Using the unnamed code with PBEsol, the mean nearest-neighbour distance and density of states near the Fermi level were calculated for 13 films that contain indium, and the table below gives the values.

| crystal | crystal structure | film | mean nearest-neighbour distance (Å) | DOS within 0.2 eV of the Fermi level (states/eV per atom) |
|---|---|---|---|---|
| InBSbN(11-20) | R3m | 7.2 Å | 1.83 | 0.220 |
| InN(110) | rock salt | 6.6 Å | 2.21 | 0.186 |
| Ti2InNi2(100) | P4_2/mnm | 6.8 Å | 2.46 | 1.103 |
| MnInCu4(10-10) | P6_3mc | 12.7 Å | 2.51 | 0.411 |
| InNi2Pd2SnSb2(100) | – | 7 Å, Sn at the surface | 2.55 | 0.469 |
| InNiAg(100) | I4mm | 7.9 Å | 2.59 | 0.595 |
| InP(001) | rock salt | 8.2 Å | 2.69 | 0.569 |
| Li4InAg2Bi(11-20) | R3m | 4.6 Å | 2.72 | 0.321 |
| RbIn2Au4(101) | I4/mcm | 6.0 Å | 2.82 | 0.350 |
| In3Sn(010) | Cm | 8.3 Å | 2.85 | 0.270 |
| Li7La3In2Bi6(10-10) | – | 12 Å, In at the surface | 2.92 | 0.358 |
| In2Te(110) | – | 12 Å, In at the surface | 2.96 | 0.360 |
| InPb4Te5(110) | I4/mmm | 9.6 Å | 3.10 | 0.214 |

Ti2InNi2(100) has the highest density of states near the Fermi level in the table, 1.103 states/eV per atom, and InN(110) the lowest density of states near the Fermi level, 0.186 states/eV per atom. Within this set, the mean nearest-neighbour distance and the density of states near the Fermi level do not follow each other in any clear way. Taken on their own, the 3 crystals that contain nickel give a mean density of states near the Fermi level of 0.722 states/eV per atom, against 0.326 states/eV per atom for the rest.